vdW-DF calculations in SIESTA gave the mean nearest-neighbour distance and density listed here for 13 crystals that contain selenium. The mean atomic mass is not a calculated result but follows from the formula.

| crystal | structure | mean atomic mass (u) | mean nearest-neighbour distance (Å) | density (g/cm³) |
|---|---|---|---|---|
| MgZrSeC | P3m1 | 51.6 | 2.24 | 3.67 |
| CaZrSeC | P3m1 | 55.6 | 2.30 | 3.38 |
| MgCdSeS | P3m1 | 61.9 | 2.57 | 3.74 |
| FeSe | rock salt | 67.4 | 2.67 | 5.86 |
| ZnCdSeS | P3m1 | 72.2 | 2.50 | 4.65 |
| MgCdSe2 | P3m1 | 73.7 | 2.65 | 4.17 |
| Nb3Se4 | P6_3/m | 84.9 | 2.66 | 6.04 |
| Zr2HfTiSe8 | Amm2 | 86.7 | 2.61 | 4.97 |
| CdHgSeS | P3m1 | 106.0 | 2.65 | 6.05 |
| Na2Au2TeSe | Amm2 | 107.7 | 2.88 | 6.57 |
| Ta2Se5 | Cmmm | 108.1 | 2.55 | 5.88 |
| ZnHg3Se2S2 | P3m1 | 111.2 | 2.58 | 6.66 |
| Ag2Au2TeSe | Amm2 | 136.0 | 2.69 | 8.16 |

In most pairs of crystals, the one with the higher density also has the larger mean nearest-neighbour distance. Compare ZnHg3Se2S2 and FeSe: the density is 6.66 g/cm³ against 5.86 g/cm³, so higher for ZnHg3Se2S2, but the mean nearest-neighbour distance of ZnHg3Se2S2, 2.58 Å, is smaller than the 2.67 Å of FeSe. The mean nearest-neighbour distance ranges from 2.24 Å for MgZrSeC to 2.88 Å for Na2Au2TeSe.